**Computed values for crystals that contain lithium: Young's modulus and elastic constant C12**

Below, 11 crystals that contain lithium are compared by their Young's modulus and elastic constant C12, each calculated with PET-MAD-S 1.6 as implemented in UPET.

| crystal | Young's modulus (GPa) | C12 (GPa) |
|---|---|---|
| Li2WGeO6 (P4/m) | 272.4 | 110.24 |
| LiAlPtSn (F-43m) | 34.7 | 98.02 |
| LiInPtSn (F-43m) | 47.8 | 86.18 |
| LiIn2Pd (Heusler) | 79.2 | 64.74 |
| LiCd (Fd-3m) | 42.2 | 38.56 |
| LiY6Sc (P-6m2) | 39.6 | 27.31 |
| CsLiTeO4 (I-4) | 31.0 | 20.24 |
| LiBr (rock salt) | 45.7 | 16.82 |
| Na3Li3Bi2 (P3m1) | 31.5 | 16.20 |
| Li2La (P6/mmm) | 24.5 | 12.78 |
| Cs2LiAlI6 (P4/mmm) | 21.8 | 11.97 |

Of all entries, Li2WGeO6 shows the highest Young's modulus, 272.4 GPa, and Cs2LiAlI6 the lowest, 21.8 GPa. The Young's modulus and the elastic constant C12 tend to rise together, with a higher Young's modulus generally accompanied by a higher elastic constant C12. LiBr does not fit this tendency: its Young's modulus is higher than that of LiAlPtSn (45.7 GPa against 34.7 GPa), yet its elastic constant C12 is lower (16.82 GPa against 98.02 GPa).